This table holds calculated values for 10 crystals that contain nitrogen. It gives their minimum direct gaps. PBE+D3(BJ) in CP2K was used. The structures come from an earlier relaxation with PBEsol. The mean atomic mass comes from the formula, not from the calculations.

\begin{tabular}{lrrr}
\hline
crystal & structure & minimum direct gap (eV) & mean atomic mass (u) \\
\hline
Si3Ge3N8 & R3 & 3.0 & 30 \\
Al2B2PN3 & Pm & 1.6 & 19 \\
Ca3NCl3 & Pm-3m & 1.4 & 34 \\
Ge3Sn3N8 & P-6 & 0.9 & 49 \\
Si2GeN4 & Cc & 3.6 & 26 \\
BNO4 & I-4 & 6.6 & 15 \\
ZnGeN2 & P2\_1/c & 1.7 & 42 \\
GaAlN2 & Pmn2\_1 & 3.0 & 31 \\
Si3N4 & Fd-3m & 3.5 & 20 \\
Ca6AsPN2 & P4/mmm & 0.7 & 37 \\
\hline
\end{tabular}

Crystals with a higher mean atomic mass mostly have a smaller minimum direct gap. Compare Si3Ge3N8 and Al2B2PN3. Si3Ge3N8 has a higher mean atomic mass, 30 u against 19 u. Yet its minimum direct gap is larger, 3.0 eV against 1.6 eV. The trend likewise fails for ZnGeN2 and Ca3NCl3. With 42 u, ZnGeN2 has a higher mean atomic mass than Ca3NCl3 at 34 u. But ZnGeN2 has a larger minimum direct gap: 1.7 eV against 1.4 eV.